So what we're looking at is band gap, volume per atom and formation energy for 15 crystals that contain selenium, all calculated with r2SCAN+SOC in the unnamed code.

```
crystal,structure,band gap (eV),volume per atom (Å³),formation energy (eV/atom)
MgPb5Te3Se3,P3m1,0.562,39.7,-0.477
CdHgSnSe3,P3m1,0.514,31.8,-0.373
In2AgBiSe2,I-4m2,0.000,31.5,-0.321
In2CuBiSe2,I-4m2,0.000,28.9,-0.318
ScAgSe2,I-42d,1.900,27.6,-1.146
ZnCd2HgSe4,Cm,0.575,27.3,-0.643
BeCdHgSe3,P3m1,0.554,24.8,-0.548
Sn2SeS3,R-3m,1.029,24.6,-0.483
AlIn3Se4,Pm-3m,0.000,24.2,-0.472
ZnCdSeS,R3m,1.556,24.0,-0.840
Cu2ZnSnSe4,I-42m,0.000,23.1,-0.468
HfZnCu2Se4,I-42m,1.165,22.9,-0.744
CdPtTeSe,P4/mmm,0.000,22.3,-0.246
MgCu2SiSe4,I-42m,1.204,21.9,-0.638
Hf5Se4,I4/m,0.000,21.1,-1.058
```

Averaged over the 3 crystals that contain indium, the band gap is 0.000 eV, while the others come to 0.755 eV. Now compare band gap with formation energy: crystals with a larger band gap mostly have a lower formation energy. Against the trend, Sn2SeS3 has a larger band gap than Hf5Se4, 1.029 eV against 0.000 eV, and a formation energy that is higher, -0.483 eV/atom against -1.058 eV/atom.